We look at 9 crystals that contain tellurium in this table. The columns hold the formation energy, volume per atom and band gap. Every value was calculated with VASP using r2SCAN.

\begin{tabular}{lrrrr}
\hline
crystal & structure & formation energy (eV/atom) & volume per atom (Å³) & band gap (eV) \\
\hline
Cs2TeCl6 & Fm-3m & -1.52 & 32.660 & 2.9 \\
ZnBeTeS & R3m & -0.59 & 21.376 & 1.3 \\
ZnTe & wurtzite & -0.56 & 28.577 & 1.8 \\
BeCd2Te2Se & I-4m2 & -0.55 & 28.739 & 1.4 \\
Zn7HgTe7Se & Pm & -0.52 & 28.631 & 1.0 \\
CaTe4S & Cmcm & -0.42 & 36.903 & 0.0 \\
HgPb2Te2Se & I4/mmm & -0.35 & 32.273 & 0.0 \\
Ag2Te & P2\_1/c & -0.09 & 23.047 & 0.0 \\
Bi2Sb2Te3Se3 & Pm & 0.02 & 31.665 & 0.0 \\
\hline
\end{tabular}

The formation energy and the band gap tend to move in opposite directions in this table. A crystal with a higher formation energy will most often have a smaller band gap. A few may break the pattern. Not every pair follows the trend. For ZnTe the formation energy is −0.56 eV/atom and the band gap is 1.8 eV. For ZnBeTeS they are −0.59 eV/atom and 1.3 eV. So ZnTe has the higher formation energy, but its band gap is larger.